## Computed density and volume per atom of selected crystals of space group P2_1/c

The table below lists the density and volume per atom of 7 crystals of space group P2_1/c, calculated with MACE-MPA-0+D3(BJ) in MACE 0.3.16. The mean atomic mass is included for comparison. It follows from the formula and was not calculated.

```
crystal	density (g/cm³)	volume per atom (Å³)	mean atomic mass (u)
H7C11N	1.4	9.40	8.06
TiO2	4.6	9.68	26.62
HfGeO4	8.0	10.94	52.52
Y2ZrHgO6	6.4	14.70	56.56
Sb2O3	5.7	17.11	58.30
AuCl3	4.7	26.99	75.83
LiAuI4	6.1	32.23	118.58
```

When the crystals are ranked by mean atomic mass and by volume per atom, the two rankings agree completely. The volume per atom ranges from 9.40 Å³ for H7C11N to 32.23 Å³ for LiAuI4.